**Computed effective electron masses across crystals of space group C2 that contain oxygen**

Here we compare effective electron masses for 10 crystals of space group C2 that contain oxygen. The values come from calculations with PBEsol, run in VASP 6.6.1. The structures were relaxed beforehand with PBE, a different method. The formula fixes the mean atomic mass. It is not an output of the calculations.

| crystal | mean atomic mass (u) | electron mass (mₑ) |
|---|---|---|
| Si3Ge2O10 | 26 | 0.70 |
| Zr2GeO6 | 39 | 0.70 |
| B3BiO6 | 34 | 0.95 |
| Hf2GeO6 | 58 | 0.63 |
| Si2GeO6 | 25 | 0.53 |
| Si4GeSnO12 | 28 | 0.61 |
| CsRbTl2Bi4O8 | 99 | 0.70 |
| SiGe3O8 | 31 | 0.52 |
| HfSi4Ge2SnO16 | 34 | 0.75 |
| GeC2O6 | 21 | 0.77 |

Effective electron mass and mean atomic mass do not follow each other in any clear way in this set. Of the crystals listed, 5 contain silicon. On average their effective electron mass is 0.62 mₑ, against 0.75 mₑ for the rest. B3BiO6 has the largest effective electron mass in the table, at 0.95 mₑ. SiGe3O8 has the smallest effective electron mass, at 0.52 mₑ.